Crystals of two elements: Fermi velocity and maximum atomic spin moment

For 7 crystals of two elements, the Fermi velocity and maximum atomic spin moment were calculated with PBEsol in Elk 10.4.9. The values are given below. Prior to these calculations, all structures had been relaxed with PBE. Values of mean atomic mass follow directly from the chemical formula.

```
crystal,structure,mean Fermi velocity (×10⁵ m/s),max. spin moment of an atom (μB),mean atomic mass (u)
TiAl,WC type,2.9,0.0,37.42
TiS,zinc blende,2.5,0.5,39.96
MnNi,CsCl type,3.5,3.5,56.82
MnS,rock salt,5.5,4.1,43.50
GdBi,rock salt,1.5,6.9,183.12
MnPt3,Cu3Au type,4.0,3.7,160.04
MnZn3,Cu3Au type,5.0,2.9,62.77
```

GdBi has the largest maximum atomic spin moment (6.9 μB) and TiAl the smallest maximum atomic spin moment (0.0 μB). The maximum atomic spin moment and the mean atomic mass tend to increase together. MnS and MnZn3 run against this. MnS has the larger maximum atomic spin moment (4.1 μB against 2.9 μB), but its mean atomic mass, 43.50 u, is lower than the 62.77 u of MnZn3.